### Table of band gap and minimum optical phonon frequency for crystals of space group Pn-3m

All values in the table were calculated with PBE using GPAW. They cover the band gap and minimum optical phonon frequency of 6 crystals of space group Pn-3m.

| crystal | band gap (eV) | min. optical phonon at Γ (cm⁻¹) |
|---|---|---|
| In2S | 0.00 | -198.15 |
| Mg3P2 | 1.10 | -28.05 |
| Ag2S | 1.53 | 24.05 |
| Au2S | 1.84 | 27.89 |
| Ag2O | 0.00 | 45.08 |
| Cu2O | 0.45 | 66.98 |

No systematic dependence of the band gap on the minimum optical phonon frequency is apparent.

In the phonon table, a negative frequency stands for an imaginary one, which means that the structure is not stable in this form.